The table summarizes the lattice parameter a, maximum zone-centre phonon frequency without LO shift and longitudinal speed of sound computed for 7 crystals of space group P6_3/m, using the PET-OMat-S method as implemented in UPET 0.3.1.

\begin{tabular}{lrrr}
\hline
crystal & a (Å) & max. phonon at Γ, no LO shift (cm⁻¹) & longitudinal speed of sound (km/s) \\
\hline
Si3N4 & 7.661 & 1028.07 & 11.128 \\
TlFe3Se3 & 9.056 & 285.49 & 2.413 \\
Sn3P4 & 10.851 & 355.11 & 3.795 \\
Si3As4 & 10.317 & 388.56 & 4.503 \\
Sn3N4 & 8.942 & 734.26 & 5.105 \\
Si3Sb4 & 11.226 & 320.58 & 3.378 \\
Si3P4 & 9.777 & 519.81 & 7.184 \\
\hline
\end{tabular}

Crystals with a higher maximum zone-centre phonon frequency without LO shift tend to show a higher longitudinal speed of sound as well. This tendency is not followed by Sn3N4 and Si3P4. Although the maximum zone-centre phonon frequency without LO shift of Sn3N4 is higher (734.26 cm⁻¹ against 519.81 cm⁻¹), its longitudinal speed of sound of 5.105 km/s is lower than the 7.184 km/s of Si3P4. The highest longitudinal speed of sound is found for Si3N4 (11.128 km/s), the lowest for TlFe3Se3 (2.413 km/s). The 4 crystals that contain silicon show a mean longitudinal speed of sound of 6.548 km/s, compared with 3.771 km/s for the remaining ones.